The table below lists the defect formation energy and maximum shift of a host atom of 9 point defects in crystals that contain selenium, all calculated with PET-MAD-S 1.6+D3(BJ) in UPET.

| crystal | crystal structure | defect | defect formation energy (eV) | max. shift of a host atom (Å) |
|---|---|---|---|---|
| KMo3Se3 | P6_3/m | K vacancy, cell of 27 atoms | 2.815 | 0.02 |
| Mo4Se3S5 | Pm | Se-on-S antisite (site 1 of 5), cell of 24 atoms | 0.457 | 0.04 |
| Mo4TeSe4S3 | Cm | Se vacancy (site 4 of 4), cell of 23 atoms | 2.875 | 0.11 |
| BaCu2Se2 | I4/mmm | Cu-on-Se antisite, cell of 25 atoms | 3.374 | 0.19 |
| Mo4Te2Se3S3 | Pm | Mo vacancy (site 1 of 4), cell of 23 atoms | 5.100 | 0.51 |
| WSe2 | P6_3/mmc | F interstitial, +2.4% biaxial strain in the (0001) plane, cell of 25 atoms | −0.973 | 0.99 |
| BiSbTe2Se | R3m | Te interstitial, cell of 36 atoms | 1.981 | 1.18 |
| Ga4SeS3 | P3m1 | Ga vacancy (site 1 of 4), cell of 31 atoms | 2.796 | 1.78 |
| Ga2TeSe | P3m1 | Ga vacancy (site 5 of 8), cell of 47 atoms | 2.342 | 2.14 |

If you sort the crystals by maximum shift of a host atom, the defect formation energy jumps around without any clear trend. We treat the defects as neutral, and the energies assume atoms are exchanged with the pure elements.